### Table of maximum atomic spin moment, distance to the site's neighbours and change in volume per atom for point defects in crystals that contain titanium

The table below lists the maximum atomic spin moment, distance to the site's neighbours and change in volume per atom I have calculated so far for 15 point defects in crystals that contain titanium, using r2SCAN in VASP.

```
crystal    crystal structure                      defect  max. spin moment of an atom (μB)  mean distance to neighbours (Å)  change in volume (%)
TiH2                fluorite  Fe-doped, cell of 24 atoms                             2.737                           1.8652                  −1.7
TiPN3                   Amm2   V-doped, cell of 30 atoms                             0.827                           1.9407                  −0.6
ZrHfTi2O8                 P2  Ta-doped, cell of 24 atoms                             0.376                           1.9562                   1.6
KLaTi2O6              P4/mmm                     4.17% N                             0.494                           1.9997                   0.5
BaTiO3                  P4mm                      25% Mg                             0.173                           2.1102                   1.3
MgTiO3                   R-3                     16.7% N                             0.571                           2.1120                   2.6
TiCrN2                P4/mmm  Mn-doped, cell of 32 atoms                             3.923                           2.1466                   0.5
TiWCN                   P3m1                      25% Ta                             0.693                           2.1942                   1.2
Ti2GaCuO6                 R3  Pd-doped, cell of 40 atoms                             0.838                           2.1962                   1.3
Ti3CrN4                Pm-3m                      25% Cl                             3.227                           2.2812                  17.8
TiCrB4                P6/mmm  Mg-doped, cell of 24 atoms                             2.214                           2.3963                   0.8
TiSnS4                   I-4  In-doped, cell of 30 atoms                             0.110                           2.4698                   0.1
TiO2                  P6_222                    16.7% Br                             0.447                           2.5390                  13.3
Zr3TiO8                I-42m  Cl-doped, cell of 24 atoms                             0.859                           2.5887                   7.1
TiAlCu2              Heusler                       25% V                             2.161                           2.6015                  −0.5
```

I find the largest maximum atomic spin moment for Mn-doped TiCrN2, at 3.923 μB, and the smallest maximum atomic spin moment for In-doped TiSnS4, at 0.110 μB. I looked for a trend between change in volume per atom and maximum atomic spin moment but found none that is clear in these data. Averaged over the 3 crystals that contain chromium, the maximum atomic spin moment is 3.121 μB. For the rest it is 0.857 μB.